For 7 films with (100) faces, the density of states near the Fermi level and work function given below were calculated with WC using SIESTA. All structures were taken after a relaxation with PBE.

```
crystal        crystal structure    film  DOS within 0.2 eV of the Fermi level (states/eV per atom)  work function (eV)
VNi3(100)                 I4/mmm   7.1 Å                                                       1.25               4.343
NaYBi(100)                I4/mmm   9.0 Å                                                       0.81               2.604
Nb2AsP(100)                 Imm2   8.5 Å                                                       0.71               4.332
TiVSi3Ge(100)                 C2   6.3 Å                                                       0.70               4.196
MnGeSn(100)               P4/nmm   6.5 Å                                                       0.67               4.395
TiFeSb4(100)                I422  13.3 Å                                                       0.59               4.586
TaReSi4(100)                C2/m   7.9 Å                                                       0.57               4.857
```

A higher density of states near the Fermi level tends to go with a smaller work function in this table. The tendency does not hold for VNi3(100) and TiVSi3Ge(100). Although VNi3(100) has the higher density of states near the Fermi level, 1.25 states/eV per atom compared with 0.70 states/eV per atom, its work function of 4.343 eV is larger than the 4.196 eV of TiVSi3Ge(100).